Density of states near the Fermi level, distance to the site's neighbours and change in volume per atom in point defects in crystals that contain carbon

I ran SCAN calculations in VASP 6.6.1 on 6 point defects in crystals that contain carbon to get their density of states near the Fermi level, distance to the site's neighbours and change in volume per atom. The table gives the results.

| crystal | crystal structure | defect | DOS within 0.4 eV of the Fermi level (states/eV per atom) | mean distance to neighbours (Å) | change in volume (%) |
|---|---|---|---|---|---|
| Ta5Al2C3 | R-3m | 16.7% Ge | 0.25 | 2.934 | -0.43 |
| HfC | I4/mmm | 25% Sc, +0.5% biaxial strain in the (001) plane | 0.26 | 2.325 | 0.27 |
| TaC | I4/mmm | B-doped, −1.6% biaxial strain in the (001) plane, cell of 32 atoms | 0.30 | 2.213 | 0.30 |
| Ti3CN2 | P-3m1 | O-doped, cell of 24 atoms | 0.37 | 2.210 | 0.39 |
| Si3C2 | R-3m | B-doped, cell of 40 atoms | 0.08 | 1.946 | 1.50 |
| Ta4CN | P-3m1 | S-doped, cell of 24 atoms | 0.40 | 2.308 | 2.64 |

The largest change in volume per atom here belongs to S-doped Ta4CN, at 2.64 %. At the other end is Ta5Al2C3 with 16.7% Ge, with -0.43 %. On the whole, the distance to the site's neighbours is smaller where the change in volume per atom is larger. An exception I find is S-doped Ta4CN, whose change in volume per atom (2.64 %) is larger than that of O-doped Ti3CN2 (0.39 %) while its distance to the site's neighbours (2.308 Å) is larger than that of O-doped Ti3CN2 (2.210 Å).